Listed below are 18 crystals that contain sulfur together with their mean nearest-neighbour distance and Poisson's ratio. These quantities were computed with rev-vdW-DF2, and the calculations were run in Quantum ESPRESSO.

| crystal | mean nearest-neighbour distance (Å) | Poisson's ratio |
|---|---|---|
| GeS (rock salt) | 2.70 | 0.1883 |
| GeS (Pnma) | 2.46 | 0.1959 |
| WS2 (R3m) | 2.42 | 0.2119 |
| W3Se5S (Cm) | 2.49 | 0.2162 |
| MoS2 (P6_3/mmc) | 2.41 | 0.2170 |
| WMoS4 (P-6m2) | 2.41 | 0.2173 |
| ZrS2 (CdI2 type) | 2.57 | 0.2176 |
| HfSeS (P3m1) | 2.59 | 0.2204 |
| MoSeS (P3m1) | 2.47 | 0.2311 |
| GaInS2 (Cm) | 2.42 | 0.2332 |
| AlSnPS (P3m1) | 2.45 | 0.2383 |
| Ge2TeS (R3m) | 2.70 | 0.2399 |
| AlSiPS (P3m1) | 2.31 | 0.2436 |
| Al2SeS (R3m) | 2.40 | 0.2468 |
| In2SeS (R3m) | 2.60 | 0.2595 |
| TiPtSe2S2 (Cm) | 2.42 | 0.2625 |
| Bi4Te4SO (P2/m) | 2.90 | 0.2837 |
| PbS (NiAs type) | 2.99 | 0.2952 |

- Within this table, the mean nearest-neighbour distance and the Poisson's ratio show no clear relation to each other.
- Among the crystals in the table, PbS has the highest Poisson's ratio, at 0.2952, and GeS (rock salt) has the lowest Poisson's ratio, at 0.1883.
- A comparison of averages gives a mean Poisson's ratio of 0.2080 for the 3 crystals that contain germanium, against 0.2396 for all other entries.